This table holds calculated maximum atomic spin moment and work function for 8 films that contain copper. The calculations used PBE as implemented in VASP.

```
crystal         crystal structure                     film  max. spin moment of an atom (μB)  work function (eV)
AlCo2Cu2(001)              I4/mmm                    7.3 Å                             0.770                 4.4
Ti3Al2Cu(001)                P2/m                   20.4 Å                             0.656                 4.4
CuRh(11-20)               WC type                    8.0 Å                             0.000                 4.5
Ni3CuPt2(110)                   –  12 Å, Cu at the surface                             0.733                 4.7
CoCu(11-20)               WC type                    7.5 Å                             1.857                 4.4
CaCoCu4O6(100)                  –   8 Å, Ca at the surface                             2.447                 4.1
MnCuAs(010)                  Pnma                    3.7 Å                             3.751                 4.1
Co2Cu(100)                 I4/mmm                    3.8 Å                             1.898                 4.2
```

In most cases, the work function is smaller where the maximum atomic spin moment is larger. Ni3CuPt2(110) runs against this: its maximum atomic spin moment is larger than that of Ti3Al2Cu(001) (0.733 μB against 0.656 μB), yet its work function is larger (4.7 eV against 4.4 eV).